This section reports calculated estimated Vickers hardness and band gap for 9 crystals that contain germanium. All values come from GFN1-xTB calculations carried out in tblite.

```
crystal             estimated Vickers hardness (GPa)  band gap (eV)
Ge7Sn (Pmn2_1)                                     4          0.000
Si21Ge2Sn (Cmm2)                                   5          0.178
Si5Ge6Sn (Pmm2)                                    5          0.288
SiGe (P-6m2)                                       6          0.260
SiGe (wurtzite)                                    6          0.460
SiGe5C2 (P-42m)                                    7          0.000
GeC (wurtzite)                                    16          2.982
Si3GeSnC5 (C222_1)                                17          2.035
Ge3C5 (P-43m)                                     22          2.383
```

Averaged over the 4 crystals that contain carbon, the band gap is 1.850 eV. For the remaining crystals the average is 0.237 eV. The estimated Vickers hardness and the band gap broadly rise together: entries whose estimated Vickers hardness is higher mostly have a band gap that is larger too. One departure from the trend involves SiGe5C2 and Si5Ge6Sn. The estimated Vickers hardness is 7 GPa for SiGe5C2 and 5 GPa for Si5Ge6Sn, whereas the band gap is 0.000 eV and 0.288 eV respectively, so the band gap of SiGe5C2 is smaller despite its higher estimated Vickers hardness.